The density, volume per atom and minimum direct gap shown for the following 14 crystals that contain hafnium were obtained by calculation, with PBE+U as the method and SIESTA as the code.

```
crystal              density (g/cm³)  volume per atom (Å³)  minimum direct gap (eV)
ZrHf2TiS8 (I-4)                5.058                  20.6                     0.94
Sr2ZrHfO6 (I4/m)               6.363                  14.1                     3.80
HfSi2SnO8 (Immm)               6.372                  10.5                     1.91
ZrHfO4 (I-4m2)                 6.382                  14.5                     4.14
Ba3HfTi2O9 (P4/mmm)            6.669                  13.8                     2.22
HfGeO4 (I-4m2)                 6.759                  12.9                     2.66
SrCaHf2O6 (P4/mmm)             6.868                  14.0                     4.00
Ba2HfTiO6 (Amm2)               6.965                  14.2                     2.83
SrCaHf2O6 (Imm2)               7.100                  13.6                     4.10
HfGeO4 (Cmmm)                  7.616                  11.5                     1.21
ZrHf2TiO8 (I-4)                7.669                  11.3                     3.69
HfTiPb2O6 (P4mm)               8.822                  13.9                     2.70
HfTiPb2O6 (Amm2)               8.878                  13.8                     2.37
HfTiPb2O6 (R3m)                8.940                  13.7                     2.72
```

Of all entries, ZrHf2TiS8 shows the smallest minimum direct gap, 0.94 eV, while ZrHfO4 shows the largest, 4.14 eV. Knowing the minimum direct gap of a crystal here says little about its volume per atom. Not all of these crystals have necessarily been made. Calculations like these cannot tell, and some exist only on paper.